### Calculated distance to the site's neighbours, change in volume per atom and maximum gap near the Fermi level of point defects in crystals that contain germanium

Here 16 point defects in crystals that contain germanium are set out with their distance to the site's neighbours, change in volume per atom and maximum gap near the Fermi level. None of these figures is measured: each was computed with PBEsol in GPAW 26.7.0.

```
crystal     crystal structure                      defect  mean distance to neighbours (Å)  change in volume (%)  max. gap near the Fermi level (eV)
GeS                      Pnma  As-doped, cell of 32 atoms                           2.5373                   0.0                               0.595
Ge3N4                   I-43d   O-doped, cell of 28 atoms                           1.9348                   1.7                               1.241
Sr2Ca2SiGe             Pmn2_1  La-doped, cell of 24 atoms                           3.0341                   0.4                               0.340
SiGe3                      Cm  Al-doped, cell of 36 atoms                           2.4491                   0.3                               0.311
Si5Ge                    P2/m                       10% B                           2.0766                  −7.4                               0.214
SiGe2                    Imma  Al-doped, cell of 30 atoms                           2.4517                   0.3                               0.260
Cs2GeF6                 Fm-3m  Sn-doped, cell of 36 atoms                           1.9800                   1.4                               5.968
Si2GeN4                P2_1/m   O-doped, cell of 28 atoms                           1.8942                   2.0                               1.936
Si2Ge                    P3m1  Ga-doped, cell of 24 atoms                           2.4269                   0.6                               0.275
SiGeN2O                    Cm                     12.5% S                           2.2207                   7.4                               2.794
GeSe2                    Fdd2  Ga-doped, cell of 36 atoms                           2.4289                   6.4                               1.260
SiGe                     C2/m                    16.7% Sb                           2.6009                   3.8                               0.432
SiGe3O8                  Cmmm  In-doped, cell of 24 atoms                           2.0748                   4.9                               1.936
Ge3SnO8                  Cmmm   F-doped, cell of 24 atoms                           2.1091                   3.4                               0.624
Si4Ge5Sn                   Cm  As-doped, cell of 30 atoms                           2.5021                  −0.1                               0.283
Si5Ge7                   P3m1   B-doped, cell of 36 atoms                           2.0944                  −2.5                               0.366
```

At one end of the range of maximum gaps near the Fermi level stands Sn-doped Cs2GeF6, with 5.968 eV. At the other end is Si5Ge with 10% B, with 0.214 eV. Crystals with a larger maximum gap near the Fermi level tend, on the whole, to have a larger change in volume per atom as well. Compare As-doped GeS with Ga-doped Si2Ge. The maximum gap near the Fermi level of As-doped GeS is larger (0.595 eV against 0.275 eV), while its change in volume per atom is smaller (0.0 % against 0.6 %).